For 12 crystals of four elements, the table gives the effective hole mass and formation energy. These are calculated values, obtained with PBE+D3(BJ) in GPAW.

```
crystal            hole mass (mₑ)  formation energy (eV/atom)
ZrSn3Se2S6 (C2/m)            0.38                       -0.72
Mo2TeSeS2 (Pm)               1.05                       -0.73
TaReMo2S8 (Pmm2)             0.72                       -1.02
Hf2PtSnS8 (P2/m)             0.63                       -1.11
LuCuH2F2 (R3m)               0.87                       -1.35
Mo4TeSe4S3 (Pm)              0.95                       -0.75
Al2Ga3As2P3 (Cm)             0.22                       -0.41
In3SbSe4S2 (Cm)              0.54                       -0.49
PtSn3Se3S5 (Pm)              0.57                       -0.46
As2SeSI2 (Pmn2_1)            0.63                       -0.35
WMo3Se4S4 (Pm)               0.84                       -0.83
ZrHfGe2O8 (Pmm2)             1.44                       -2.37
```

The formation energy and the effective hole mass tend to move in opposite directions: crystals with a higher formation energy usually have a smaller effective hole mass. Mo2TeSeS2 and Hf2PtSnS8 go against this. Although Mo2TeSeS2 has the higher formation energy of the two (-0.73 eV/atom and -1.11 eV/atom), its effective hole mass of 1.05 mₑ is larger than the 0.63 mₑ of Hf2PtSnS8. A further exception is found for As2SeSI2 and ZrSn3Se2S6. The formation energy of As2SeSI2 is higher (-0.35 eV/atom against -0.72 eV/atom), but its effective hole mass of 0.63 mₑ is larger than the 0.38 mₑ of ZrSn3Se2S6. ZrSn3Se2S6 and Mo2TeSeS2 have nearly the same formation energy, -0.72 eV/atom and -0.73 eV/atom, but clearly different effective hole masses: 0.38 mₑ and 1.05 mₑ. These calculations say nothing about whether each crystal can be made. Several are known only on paper.